The following table covers 7 films that contain aluminium. It shows their calculated electron affinity, ionisation energy and band gap, obtained with LDA in CP2K. The atomic positions and cell shapes had already been relaxed with PBEsol. The present calculations start from those structures.

| crystal | crystal structure | film | electron affinity (eV) | ionisation energy (eV) | band gap (eV) |
|---|---|---|---|---|---|
| VAlC2(10-10) | P6_3mc | 5.7 Å | 5.07 | 5.454 | 0.39 |
| AlGa4P2N3(11-20) | R3m | 3.4 Å | 3.63 | 5.929 | 2.30 |
| Al2GaAs3(100) | I-4m2 | 4.0 Å | 3.82 | 5.569 | 1.75 |
| AlGa2As3(11-20) | P3m1 | 6.0 Å | 4.97 | 5.181 | 0.21 |
| InAlSb2(11-20) | P3m1 | 11.2 Å | 4.10 | 4.954 | 0.85 |
| GaAlN2(100) | Pmn2_1 | 4.7 Å | 4.12 | 5.757 | 1.64 |
| Y2ScAlO6(11-20) | R-3 | 10.9 Å | 2.71 | 6.359 | 3.65 |

Y2ScAlO6(11-20) has the largest band gap in the table, 3.65 eV. At the other end, AlGa2As3(11-20) has the smallest band gap, 0.21 eV. The electron affinity and the band gap tend to move in opposite directions. A crystal with a larger electron affinity usually has a smaller band gap. VAlC2(10-10) and AlGa2As3(11-20) go against this tendency. VAlC2(10-10) has the larger electron affinity of the two (5.07 eV and 4.97 eV), but its band gap of 0.39 eV is larger than that of AlGa2As3(11-20), which is 0.21 eV.